### Calculated mean nearest-neighbour distance and work function of films that contain aluminium

Here we collect 7 films that contain aluminium. For each one the table gives the mean nearest-neighbour distance and work function, calculated with PBEsol using VASP.

```
crystal         crystal structure                     film  mean nearest-neighbour distance (Å)  work function (eV)
TiTaAl4(010)                 Amm2                    3.9 Å                                 2.73                 4.2
Al7Ag2(311)                     –  11 Å, Ag at the surface                                 2.71                 4.3
AlInAs2(10-10)              P-3m1                    6.7 Å                                 2.65                 5.1
Ti2Al3Pt3(111)                  –   9 Å, Pt at the surface                                 2.62                 4.5
AlPt(110)                       –   9 Å, Al at the surface                                 2.58                 4.8
Al4CuPt(110)                 Cmme                    6.6 Å                                 2.47                 4.5
AlSnBrN2(100)                   –   7 Å, Br at the surface                                 2.00                 5.3
```

The mean nearest-neighbour distance ranges from 2.00 Å for AlSnBrN2(100) up to 2.73 Å for TiTaAl4(010). Crystals with a larger work function tend to have a smaller mean nearest-neighbour distance, though not in every case. An example that breaks the pattern: AlInAs2(10-10) (work function 5.1 eV, mean nearest-neighbour distance 2.65 Å) and Al4CuPt(110) (work function 4.5 eV, mean nearest-neighbour distance 2.47 Å). Although the work function of AlInAs2(10-10) is larger, its mean nearest-neighbour distance is larger.